### Band gaps of crystals that contain indium

This table lists the band gaps of 16 crystals that contain indium. The values were calculated with PBE in GPAW 26.7.0. The atomic positions and cells were relaxed with PBEsol beforehand. The mean atomic mass depends only on the chemical formula. It is therefore not a calculated property.

```
crystal              band gap (eV)  mean atomic mass (u)
AlInO3 (I4/mcm)              0.913                  38.0
InHF2 (P4/mmm)               1.026                  38.5
YSc2InO6 (R3)                3.998                  39.0
Sc3Ga2InN6 (C2/m)            1.649                  39.4
Al2InP3 (P3m1)               1.316                  43.6
Na5InSe2S2 (P2_1)            1.796                  45.2
ScIn3O6 (P-3m1)              1.305                  48.5
InCuCl4 (R-3m)               0.566                  53.4
InBAsN (Pmm2)                0.000                  53.6
GaInCo6N2 (P4/mmm)           0.000                  56.6
Ga5InAsP5 (Cm)               0.541                  57.8
Al5In3Sb2As2P4 (Cm)          0.603                  62.3
InTlS2 (P6_3/mmc)            0.220                  95.8
In4SbAs3 (Cm)                0.000                 100.7
In3Ag5Sb4 (Pmm2)             0.000                 114.2
InAu2 (P6_3/mmc)             0.000                 169.6
```

YSc2InO6 has a mean atomic mass of 39.0 u, and Sc3Ga2InN6 has 39.4 u. These are nearly the same. Their values of band gap, 3.998 eV and 1.649 eV, are clearly different. Crystals with a higher mean atomic mass tend to have a smaller band gap. This is a general trend and not a strict rule. Comparing Na5InSe2S2 and AlInO3 shows an exception. The mean atomic mass is higher for Na5InSe2S2 (45.2 u) than for AlInO3 (38.0 u). The band gap, however, is larger for Na5InSe2S2 (1.796 eV) than for AlInO3 (0.913 eV). A mean band gap of 2.317 eV is found for the 3 crystals that contain scandium. The remaining crystals give a mean of 0.537 eV. We should note a known trend. PBE usually gives band gaps that are smaller than measured.